Point defects in crystals that contain platinum: substitution energy and change in volume per atom

This table summarizes calculated values of substitution energy and change in volume per atom for 10 point defects in crystals that contain platinum. Each value comes from PBE, as implemented in VASP.

| crystal | crystal structure | defect | substitution energy (eV) | change in volume (%) |
|---|---|---|---|---|
| PtIrMo6 | Pm-3 | Pb-doped, cell of 32 atoms | 2.4 | 1.3 |
| Pt4SiGe | C2/m | Sb-doped, cell of 24 atoms | 1.7 | 3.4 |
| GaPt | P2_13 | Cd-doped, cell of 32 atoms | 1.0 | 1.3 |
| PtSb | NiAs type | Ag-doped, cell of 32 atoms | 1.0 | 0.7 |
| Ti2PdPtSi2 | Pmn2_1 | As-doped, cell of 24 atoms | 0.7 | 0.9 |
| PtIrSi2 | Pmn2_1 | Ge-doped, cell of 32 atoms | 0.7 | 0.6 |
| ScPt3 | Cu3Au type | Y-doped, cell of 32 atoms | 0.3 | 1.1 |
| Cu3Pt | Cu3Au type | Au-doped, cell of 32 atoms | 0.3 | 1.6 |
| Pt2Rh | CdI2 type | Pd-doped, +1.5% biaxial strain in the (0001) plane, cell of 27 atoms | 0.1 | 0.2 |
| LiPtF6 | R-3 | Sb-doped, cell of 32 atoms | -6.5 | 2.1 |

For these crystals, the change in volume per atom and the substitution energy appear to vary independently of one another. Of all entries, Sb-doped Pt4SiGe shows the largest change in volume per atom and Pd-doped Pt2Rh the smallest. Throughout, the defects are neutral, and the energies assume that atoms are exchanged with the pure elements.